## Point defects in crystals that contain silicon: outward shift of the neighbours and maximum gap near the Fermi level

Below are PBEsol values of outward shift of the neighbours and maximum gap near the Fermi level for 9 point defects in crystals that contain silicon, obtained with GPAW.

| crystal | crystal structure | defect | mean outward shift of neighbours (Å) | max. gap near the Fermi level (eV) |
|---|---|---|---|---|
| SiGe3N4O2 | P1 | Si-on-Ge antisite (site 1 of 3), cell of 30 atoms | −0.1 | 3.182 |
| Si3GeSn2N8 | Pm | Si vacancy (site 3 of 3), cell of 27 atoms | 0.4 | 0.820 |
| Si2SnC3 | P3m1 | Si-on-Sn antisite, cell of 54 atoms | −0.2 | 0.769 |
| SiSnC2 | P3m1 | C vacancy (next to 1 Si and 3 Sn), cell of 35 atoms | −0.1 | 0.753 |
| Si6Ge7Sn | R3 | Sn-on-Si antisite (site 1 of 2), cell of 28 atoms | 0.2 | 0.474 |
| SiC | P6_3mc | Si vacancy (site 1 of 3), cell of 47 atoms | 0.3 | 0.452 |
| Si2Ge | Cm | Ge-on-Si antisite (site 2 of 8), cell of 24 atoms | 0.0 | 0.378 |
| SiGe5N8 | F-43m | N vacancy (next to 3 Ge and 1 Si), cell of 27 atoms | 0.0 | 0.354 |
| Si5Ge6Sn | Cm | Sn-on-Ge antisite (site 5 of 6), cell of 36 atoms | 0.1 | 0.273 |

Outward shift of the neighbours and maximum gap near the Fermi level show no clear relation in this table. Among these crystals, the Si vacancy in Si3GeSn2N8 shows the largest outward shift of the neighbours and the Si-on-Sn antisite in Si2SnC3 the smallest, with 0.4 Å and −0.2 Å.